# Computed values of elastic constant C13, minimum optical phonon frequency, Debye temperature and estimated Vickers hardness in crystals of three elements

This table covers 7 crystals of three elements. For each crystal it gives elastic constant C13, minimum optical phonon frequency, Debye temperature and estimated Vickers hardness. The values come from PET-OMat-S calculations run in UPET.

| crystal | C13 (GPa) | min. optical phonon at Γ (cm⁻¹) | elastic Debye temperature (K) | estimated Vickers hardness (GPa) |
|---|---|---|---|---|
| In7As5P2 (R3m) | 26.73 | 26 | 249.79 | 4 |
| Ga7Sb6P (R3m) | 21.41 | 26 | 255.85 | 4 |
| Al4Sb3As (R3m) | 26.16 | 28 | 295.51 | 4 |
| AlGa2As3 (R3) | 25.24 | 59 | 335.03 | 6 |
| Si4Ge5Sn (I-4) | 42.62 | 92 | 381.45 | 7 |
| Al4PN3 (R3m) | 82.20 | 112 | 731.38 | 12 |
| Ge2SnN4 (R3m) | 75.37 | 123 | 627.23 | 18 |

The elastic constant C13 ranges from 21.41 GPa for Ga7Sb6P to 82.20 GPa for Al4PN3. The elastic constant C13 and the estimated Vickers hardness mostly rise together. Where the elastic constant C13 is higher, the estimated Vickers hardness is usually higher too.

The tendency does not hold for every pair. For In7As5P2, the elastic constant C13 is higher than for AlGa2As3 (26.73 GPa and 25.24 GPa), but the estimated Vickers hardness is lower (4 GPa and 6 GPa). Consider the 3 crystals that contain arsenic. Their elastic constant C13 averages 26.04 GPa. The remaining crystals average 55.40 GPa.